### Crystals of three elements: mean nearest-neighbour distance and density

We report here the mean nearest-neighbour distance and density of 14 crystals of three elements, each calculated with rSCAN in VASP 6.6.1.

```
crystal                mean nearest-neighbour distance (Å)  density (g/cm³)
Si2GeO6 (C222)                                      1.6218              2.8
ScAlN2 (P3m1)                                       1.9363              3.4
GaB3P4 (P-43m)                                      2.0475              3.4
Rb2CO3 (P6_3/mcm)                                   1.8331              3.7
Al10WMo (P321)                                      2.7312              5.0
TiSbO3 (P4mm)                                       1.9656              5.5
TiAlCo2 (P4/mmm)                                    2.5143              6.5
YGa2N3 (P-3m1)                                      2.2027              6.8
Zr6NiTe2 (P-62m)                                    2.8165              7.5
TaNb3P4 (Pmmm)                                      2.5046              7.5
Pb2SeS (P4/mmm)                                     3.0297              7.8
MnNi2Sb (Heusler)                                   2.6067              9.0
PdMoGe (P4/nmm)                                     2.5835              9.6
TiPtGe (half-Heusler)                               2.5758             10.0
```

Of all entries, TiPtGe has the highest density (10.0 g/cm³) and Si2GeO6 the lowest (2.8 g/cm³). Across the table, mean nearest-neighbour distance and density broadly rise together. Exceptions do occur. Al10WMo has a larger mean nearest-neighbour distance than TaNb3P4 (2.7312 Å against 2.5046 Å), yet its density is lower (5.0 g/cm³ against 7.5 g/cm³). Separating the 3 crystals that contain oxygen from the rest gives mean densities of 4.0 g/cm³ and 7.0 g/cm³, respectively.